Calculated values of mean nearest-neighbour distance, surface energy and minimum direct gap are given below for 6 films that contain fluorine. All were obtained with AM05 using SIESTA.

| crystal | crystal structure | film | mean nearest-neighbour distance (Å) | surface energy (J/m²) | minimum direct gap (eV) |
|---|---|---|---|---|---|
| BaIF(100) | P4/nmm | 6.9 Å | 2.885 | 0.370 | 3.7 |
| PbF2(001) | Pnma | 7.8 Å | 2.401 | 0.239 | 4.6 |
| SrZnNF(100) | P4/nmm | 3.7 Å | 2.204 | 0.850 | 1.2 |
| ZrNF(110) | half-Heusler | 9.1 Å | 2.148 | 1.019 | 2.9 |
| Li2ClF(110) | P4/mmm | 21.2 Å | 2.147 | -0.224 | 6.6 |
| MgF2(110) | rutile | 13.1 Å | 1.983 | 0.669 | 5.8 |

Crystals with a larger minimum direct gap tend to have a lower surface energy. Against this trend, the surface energy of ZrNF(110) (1.019 J/m²) is higher than that of SrZnNF(100) (0.850 J/m²), even though the minimum direct gap of ZrNF(110) (2.9 eV) is larger than that of SrZnNF(100) (1.2 eV). The largest minimum direct gap in the table is found for Li2ClF(110) (6.6 eV), the smallest for SrZnNF(100) (1.2 eV).